### Calculated maximum zone-centre phonon frequency without LO shift, minimum optical phonon frequency, bulk modulus and formation energy of crystals that contain boron

The table lists the maximum zone-centre phonon frequency without LO shift, minimum optical phonon frequency, bulk modulus and formation energy of 8 crystals that contain boron. All values were calculated with PBEsol in the unnamed plane-wave code.

| crystal | structure | max. phonon at Γ, no LO shift (cm⁻¹) | min. optical phonon at Γ (cm⁻¹) | bulk modulus (GPa) | formation energy (eV/atom) |
|---|---|---|---|---|---|
| ZrVB2 | P4/mmm | 720.55 | 203 | 191 | -0.26 |
| ScNbB4 | P6/mmm | 831.45 | 249 | 249 | -0.96 |
| Al2GaB3N6 | P3m1 | 1205.32 | 104 | 251 | -0.87 |
| BaScBO3F2 | P-62c | 1244.77 | 74 | 68 | -3.34 |
| Ga3B2P5 | R3m | 749.74 | 64 | 105 | -0.19 |
| InB2N3 | P3m1 | 1245.85 | 62 | 232 | -0.18 |
| B3AsPN | P3m1 | 955.46 | 160 | 182 | -0.07 |
| LiAgB2S4 | I-4 | 670.71 | 85 | 89 | -0.58 |

The formation energy is highest for B3AsPN, at -0.07 eV/atom, and lowest for BaScBO3F2, at -3.34 eV/atom. We find no clear link between formation energy and minimum optical phonon frequency in these crystals.